### Crystals of space group P-6m2, calculated bulk modulus and elastic constant C44

This table holds calculated bulk modulus and elastic constant C44 for 6 crystals of space group P-6m2. The method was PBE+D3(BJ), and the program was CP2K. The mean atomic mass was not computed in these runs. It is set by the composition.

| crystal | bulk modulus (GPa) | mean atomic mass (u) | C44 (GPa) |
|---|---|---|---|
| BaAlSi | 52.20 | 64.13 | 40 |
| BaAlGe | 45.69 | 78.98 | 36 |
| Al2SeS | 36.31 | 41.25 | 10 |
| GaInSeS | 31.90 | 73.89 | 11 |
| In2SeS | 30.06 | 85.17 | 9 |
| Rb4PBr | 13.25 | 75.46 | 9 |

Group 1: the 3 crystals that contain aluminium, mean elastic constant C44 29 GPa. Group 2: all others, mean elastic constant C44 10 GPa. A higher bulk modulus usually goes with a higher elastic constant C44 in this table. Not all pairs follow the trend. Al2SeS has a higher bulk modulus than GaInSeS (36.31 GPa vs. 31.90 GPa). Its elastic constant C44 is lower, though: 10 GPa vs. 11 GPa.